## Table of density and volume per atom for crystals of space group P6/mmm that contain tin

The following table contains the density and volume per atom of 17 crystals of space group P6/mmm that contain tin. None of the values are measured. They were obtained from calculations with PBE in VASP 6.6.1. The mean atomic mass is derived from the composition given by the formula, not from any calculation.

| crystal | density (g/cm³) | mean atomic mass (u) | volume per atom (Å³) |
|---|---|---|---|
| AlSn | 3.291 | 73 | 36.76 |
| Ca2SnO3 | 4.151 | 41 | 16.46 |
| Sn2As3 | 5.346 | 92 | 28.71 |
| SnO | 5.491 | 67 | 20.37 |
| Sn2H3Br | 5.514 | 53 | 16.08 |
| Sn5P2S2 | 5.621 | 80 | 23.62 |
| Si2Sn3 | 5.698 | 82 | 24.03 |
| Sn2TeO2 | 5.778 | 79 | 22.82 |
| Sn2H | 6.096 | 79 | 21.65 |
| Sn3Br | 6.103 | 109 | 29.66 |
| TiSn5 | 6.185 | 107 | 28.70 |
| BaCd3Sn2 | 6.599 | 119 | 29.86 |
| Ge3Sn4 | 6.667 | 99 | 24.65 |
| GeSn2 | 6.691 | 103 | 25.65 |
| SnTe | 6.740 | 123 | 30.34 |
| SnBiO2 | 6.939 | 90 | 21.52 |
| NbSnTe4 | 7.434 | 120 | 26.88 |

A higher density usually goes together with a higher mean atomic mass in this table. A case that does not fit is that of SnBiO2 and Sn3Br. The density is 6.939 g/cm³ for SnBiO2 and 6.103 g/cm³ for Sn3Br, and the mean atomic mass is 90 u and 109 u, so the crystal with the higher density here has the lower mean atomic mass. The lower density of Sn3Br compared with SnBiO2 comes from the space its atoms occupy. The volume per atom is 29.66 Å³ for Sn3Br and 21.52 Å³ for SnBiO2, which outweighs the heavier atoms of Sn3Br. The 3 crystals that contain tellurium have a mean density of 6.651 g/cm³, compared with 5.742 g/cm³ for the others.